Computed electron affinity, ionisation energy and minimum direct gap for a set of films with (010) faces that contain nitrogen

Listed below are the electron affinity, ionisation energy and minimum direct gap of 6 films with (010) faces that contain nitrogen, as obtained from calculations at the PBE0@PBE level with GPAW 26.7.0. The geometries were taken from an earlier relaxation with r2SCAN.

\begin{tabular}{lrrrrr}
\hline
crystal & crystal structure & film & electron affinity (eV) & ionisation energy (eV) & minimum direct gap (eV) \\
\hline
NaNO2(010) & Imm2 & 5.4 Å & 2.78 & 8.1 & 5.28 \\
CaCd2C3N6(010) & C2/m & 16.0 Å & 1.99 & 6.4 & 4.48 \\
Ga3AlN4(010) & Cm & 6.3 Å & 3.08 & 7.1 & 4.02 \\
AlGa4InN6(010) & Cm & 14.7 Å & 3.60 & 7.2 & 3.58 \\
Al2GaInN4(010) & Cm & 6.5 Å & 3.29 & 6.7 & 3.42 \\
AlGaIn4N6(010) & Cm & 10.2 Å & 3.97 & 6.3 & 2.34 \\
\hline
\end{tabular}

- NaNO2(010) shows the largest minimum direct gap in the set, 5.28 eV, while the smallest minimum direct gap, 2.34 eV, is found for AlGaIn4N6(010).
- For most pairs of crystals in the table, the one with the larger electron affinity has the smaller minimum direct gap.
- One departure from the trend concerns NaNO2(010) and CaCd2C3N6(010). With 2.78 eV against 1.99 eV, NaNO2(010) has the larger electron affinity, but its minimum direct gap (5.28 eV) is larger than that of CaCd2C3N6(010) (4.48 eV).